This table summarises the band gap, volume per atom and density of 10 crystals that contain oxygen. The values are not measured but were calculated with LDA in SIESTA 5.4.2. The mean atomic mass given in the table is not a result of the calculations but follows directly from the formula.

| crystal | band gap (eV) | volume per atom (Å³) | density (g/cm³) | mean atomic mass (u) |
|---|---|---|---|---|
| Li8TiO6 (R-3) | 3.48 | 7.967 | 2.770 | 13.3 |
| Li2CdGeO4 (Pmn2_1) | 2.48 | 11.264 | 4.845 | 32.9 |
| Sr2CaMoO6 (Fm-3m) | 1.98 | 13.462 | 5.024 | 40.7 |
| WS2O (P4/mmm) | 0.00 | 20.060 | 5.463 | 66.0 |
| Sr2RuSnO6 (I4/m) | 0.00 | 12.431 | 6.559 | 49.1 |
| Sr2HfNbO6 (P4/mmm) | 0.00 | 13.104 | 6.876 | 54.3 |
| Ba2TaAsO6 (P4/mmm) | 0.00 | 13.645 | 7.624 | 62.7 |
| ScCuW2O8 (P2) | 0.91 | 10.911 | 7.663 | 50.3 |
| HfGeO4 (I4_1/a) | 4.06 | 10.027 | 8.697 | 52.5 |
| CoHgPd2O4 (C2/m) | 0.00 | 12.269 | 9.074 | 67.0 |

The volume per atom ranges from 7.967 Å³ for Li8TiO6 to 20.060 Å³ for WS2O. The table shows a broad inverse tendency: where the band gap is larger, the volume per atom is usually smaller. Sr2CaMoO6 departs from this trend. Its band gap is larger than that of CoHgPd2O4 (1.98 eV against 0.00 eV), yet its volume per atom is larger (13.462 Å³ against 12.269 Å³).